Crystals that contain potassium: mean nearest-neighbour distance, formation energy and density

I calculated the mean nearest-neighbour distance, formation energy and density for 17 crystals that contain potassium with WC, using SIESTA, and put the results in the table below.

```
crystal       structure  mean nearest-neighbour distance (Å)  formation energy (eV/atom)  density (g/cm³)
CsKHfF6            P3m1                               2.1917                      -3.693             4.97
KMg2ScF8             Cm                               2.0180                      -3.537             3.02
KLaTi2O6          Fm-3m                               2.1043                      -3.309             5.23
K2MgZnF6          Fm-3m                               2.1756                      -3.070             3.56
KLaO2              R-3m                               2.5489                      -2.810             4.77
K2TaNbO6         P4/mmm                               2.1578                      -2.788             5.86
KNaCl2           P4/mmm                               2.9909                      -2.127             2.06
KBaI3              Pnma                               3.3955                      -1.976             3.93
K3GaCl6           Fm-3m                               2.6839                      -1.858             2.32
KBa2Bi3O9         P-3m1                               2.3260                      -1.631             7.28
KNaO       half-Heusler                               2.6034                      -1.190             2.39
KInS2            I4/mcm                               2.7165                      -1.015             3.63
KLaSn2S6         P4/mmm                               2.7149                      -0.961             4.00
KNaHI              P4mm                               2.6286                      -0.904             2.51
K4ZnP2           C222_1                               2.8430                      -0.413             2.20
K4ZnBi2          C222_1                               3.1578                      -0.372             3.85
KAlGe            P4/nmm                               2.8636                      -0.273             3.05
```

Of all the crystals listed, KBaI3 has the largest mean nearest-neighbour distance and KMg2ScF8 the smallest mean nearest-neighbour distance: 3.3955 Å and 2.0180 Å, respectively. As a rule, a higher formation energy goes along with a larger mean nearest-neighbour distance in this table, though it doesn't hold for every pair. One exception is KNaHI compared with KNaCl2: the formation energy of KNaHI is higher (-0.904 eV/atom against -2.127 eV/atom), but its mean nearest-neighbour distance is smaller, at 2.6286 Å against 2.9909 Å.

Keep in mind that calculations like these don't tell you whether all of these crystals can actually be made. Some of them exist only on paper.